The table below lists the maximum atomic spin moment and volume per atom of 10 crystals that contain germanium, as calculated with PBE in VASP. The mean atomic mass in the table is not a result of the calculations but follows directly from the chemical formula.

| crystal | structure | mean atomic mass (u) | max. spin moment of an atom (μB) | volume per atom (Å³) |
|---|---|---|---|---|
| Sc2CoGe2 | C2/m | 58.8 | 0.00 | 17.17 |
| Y3V8MnGe10 | Cm | 66.2 | 2.59 | 16.06 |
| La2Ni4GeP3 | P4mm | 67.8 | 0.00 | 15.95 |
| HfCr2Ge2 | P2/c | 85.5 | 2.16 | 15.24 |
| Ca5Ni17Ge8 | Amm2 | 59.3 | 0.00 | 15.16 |
| CrRhGe | Ima2 | 75.8 | 3.12 | 14.80 |
| Ga3Ni2Ge | Fd-3m | 66.5 | 0.00 | 14.78 |
| Mn16AlGe12 | Cm | 61.3 | 2.67 | 13.76 |
| Zr6Ni16Ge7 | Fm-3m | 68.8 | 0.00 | 13.62 |
| Cr3Fe3Ge2 | P-6m2 | 58.6 | 1.91 | 12.07 |

No consistent relation between the mean atomic mass and the maximum atomic spin moment can be seen in these data. For Ca5Ni17Ge8 and Cr3Fe3Ge2 the mean atomic mass is nearly identical (59.3 u and 58.6 u), while the maximum atomic spin moment differs noticeably (0.00 μB and 1.91 μB). Separating the 4 crystals that contain nickel from the others gives mean maximum atomic spin moment values of 0.00 μB and 2.08 μB respectively.